### Computed mean nearest-neighbour distances across crystals of space group Pm

For 19 crystals of space group Pm, the table gives mean nearest-neighbour distances. The values come from WC calculations that I run in SIESTA. No calculation goes into the mean atomic mass. The formula fixes it.

```
crystal       mean nearest-neighbour distance (Å)  mean atomic mass (u)
ZnAl6SiN8                                    1.85                 22.96
Zn3MoN4                                      1.89                 43.51
ZnGa6SiN8                                    1.89                 38.99
ScZn2Al2InO8                                 1.94                 33.75
Mg3Zn5O8                                     1.95                 32.99
Hf2SiSnO8                                    1.95                 52.65
ZnIn6SiN8                                    2.04                 55.90
AlGa2InAs2N2                                 2.11                 57.39
AlGaIn2P4                                    2.42                 56.28
TiPt4Si3                                     2.44                114.06
HfTi3Si3Ge                                   2.52                 59.87
Zr3Nb5Si8                                    2.54                 60.18
Ge2TeS                                       2.60                 76.23
Zr3HfSi3Ge                                   2.61                 76.13
TaWTe3S                                      2.67                129.94
In3Cu2Ag5                                    2.72                101.09
Cu2AgAu3Sn2                                  2.76                132.91
Sb4P3I3                                      2.79                 96.07
Sr6Ca5La3                                    3.84                 81.63
```

Sr6Ca5La3 has the largest mean nearest-neighbour distance in the table, 3.84 Å, and ZnAl6SiN8 the smallest, 1.85 Å. As a rule, though not a strict one, a crystal with a higher mean atomic mass also has a larger mean nearest-neighbour distance.

Compare TiPt4Si3 with Zr3HfSi3Ge. The mean atomic mass is 114.06 u for TiPt4Si3 and 76.13 u for Zr3HfSi3Ge. The mean nearest-neighbour distance is 2.44 Å and 2.61 Å. So TiPt4Si3 has the higher mean atomic mass and yet the smaller mean nearest-neighbour distance. With one element going down a group (ZnAl6SiN8 1.85 Å, ZnGa6SiN8 1.89 Å, ZnIn6SiN8 2.04 Å), the mean nearest-neighbour distance rises step by step.